This table gives maximum gap near the Fermi level and maximum atomic spin moment for 13 point defects in crystals that contain nitrogen. The values are not measured. They were calculated with WC, using GPAW. The structures used here are not relaxed with the same method. They were relaxed earlier with r2SCAN.

| crystal | crystal structure | defect | max. gap near the Fermi level (eV) | max. spin moment of an atom (μB) |
|---|---|---|---|---|
| Si2GeN4 | Pm | 6.25% C | 1.92 | 0.243 |
| CaLiN | Pnma | Ca vacancy, cell of 23 atoms | 1.13 | 0.187 |
| Zn3MoN4 | Pmn2_1 | O-doped, cell of 32 atoms | 1.99 | 0.469 |
| Al2GaInN4 | P-42m | N interstitial, cell of 33 atoms | 0.67 | 0.186 |
| SiN2 | Pa-3 | Sb-doped, cell of 24 atoms | 2.69 | 0.196 |
| Zr3Si3N8 | R3 | Ge-doped, cell of 28 atoms | 0.58 | 0.099 |
| Si5GeN8 | Pm | 12.5% C | 2.61 | 0.224 |
| Al3Ga2InN6 | Cm | Al vacancy (site 3 of 3), cell of 35 atoms | 1.33 | 0.254 |
| Li3N | P6/mmm | C-doped, cell of 32 atoms | 0.50 | 0.204 |
| AlN | wurtzite | H interstitial, cell of 49 atoms | 2.24 | 0.184 |
| Al5GaN6 | P31m | Si-doped, cell of 36 atoms | 1.45 | 0.209 |
| Si3N4 | I-43d | Al-doped, cell of 28 atoms | 3.90 | 0.034 |
| GaN | wurtzite | 5.56% Cl | 1.59 | 0.000 |

The largest maximum atomic spin moment in the table belongs to O-doped Zn3MoN4 (0.469 μB), and the smallest to GaN with 5.56% Cl (0.000 μB). There is no clear trend linking the maximum gap near the Fermi level to the maximum atomic spin moment in this set of crystals.